### Computed density of states near the Fermi level, formation energy, volume per atom and density for a set of crystals that contain molybdenum

For 9 crystals that contain molybdenum, the density of states near the Fermi level, formation energy, volume per atom and density were calculated with LAK, using VASP, and are listed below.

```
crystal    structure  DOS within 0.2 eV of the Fermi level (states/eV per atom)  formation energy (eV/atom)  volume per atom (Å³)  density (g/cm³)
Ta3Mo          Fm-3m                                                       1.11                      -0.052                 18.17             14.6
NbMo            R-3m                                                       0.90                       0.263                 18.04              8.7
RuMoN2      P6_3/mmc                                                       0.86                      -0.009                 10.31              9.1
Al2Mo3        P4/mbm                                                       0.72                      -0.067                 15.67              7.2
NbIr6Mo        P-6m2                                                       0.47                      -0.526                 15.06             18.5
MoP          WC type                                                       0.37                      -0.635                 14.76              7.1
TaMo3N4        P-3m1                                                       0.36                      -0.541                 10.50             10.4
TaMoN2      P6_3/mmc                                                       0.33                      -0.656                 10.67             11.9
W2MoSi5Ge         Cm                                                       0.07                      -0.189                 13.82              9.0
```

In most cases, a higher formation energy goes with a higher density of states near the Fermi level. The tendency does not hold for W2MoSi5Ge compared with MoP. Although the formation energy of W2MoSi5Ge is higher, at -0.189 eV/atom against -0.635 eV/atom, its density of states near the Fermi level of 0.07 states/eV per atom is lower than the 0.37 states/eV per atom of MoP. The density of states near the Fermi level is highest for Ta3Mo, at 1.11 states/eV per atom, and lowest for W2MoSi5Ge, at 0.07 states/eV per atom.